A table of formation energy and lattice parameter a for crystals of the Cu3Au type

The 14 crystals of the Cu3Au type in the following table are characterised by their formation energy and lattice parameter a, each value being the result of a calculation with PET-MAD-S 1.6 in UPET.

```
crystal  formation energy (eV/atom)  a (Å)
Cu3Ir                        0.0656   3.66
Nb3Sn                       -0.1181   4.22
Zr3Al                       -0.3256   4.39
Mg3Sc                       -0.0281   4.53
Nb3Si                       -0.2916   4.07
TiZn3                       -0.2414   3.87
Ti3Sn                       -0.3206   4.16
W3Mo                         0.5540   4.01
MgIn3                       -0.0721   4.58
AgAu3                       -0.0308   4.14
Nb3Ge                       -0.2459   4.10
ZrAl3                       -0.5087   4.10
Ac3La                       -0.0132   5.55
ZrHg3                       -0.1089   4.42
```

In this table the lattice parameter a does not follow the formation energy in any evident manner. The largest lattice parameter a in the table belongs to Ac3La and the smallest to Cu3Ir, the two values being 5.55 Å and 3.66 Å. Where a single element is replaced by the next one down its group, the lattice parameter a rises each time, as the series Nb3Si 4.07 Å, Nb3Ge 4.10 Å, Nb3Sn 4.22 Å shows.